For 10 crystals that contain scandium, the band gaps given here were obtained from calculations with LDA, performed in SIESTA. Structural relaxation preceded these calculations and was performed with PBEsol. Of the quantities listed, the mean atomic mass alone is taken from the formula and not from the calculations.

```
crystal	structure	mean atomic mass (u)	band gap (eV)
YSc2In3N6	Cm	50.6	1.067
ScAl2GaInN5	Cm	35.3	2.260
ScAl2GaN4	P4mm	28.1	0.615
ScS	rock salt	38.5	0.000
BaSc2SnO6	R32	44.2	1.173
Sc2GaIn2N5	R3m	45.9	0.875
LiSc	P4/mmm	25.9	0.000
LiSc	P4/nmm	25.9	0.000
ScInN2	P4/mmm	46.9	0.565
ScAlN2	R3m	25.0	2.923
```

On average, the band gap is 1.933 eV for the 3 crystals that contain aluminium and 0.526 eV for the others. The mean atomic mass does not follow the band gap in any recognizable way across the crystals listed. It is well established that LDA usually underestimates band gaps relative to measurement.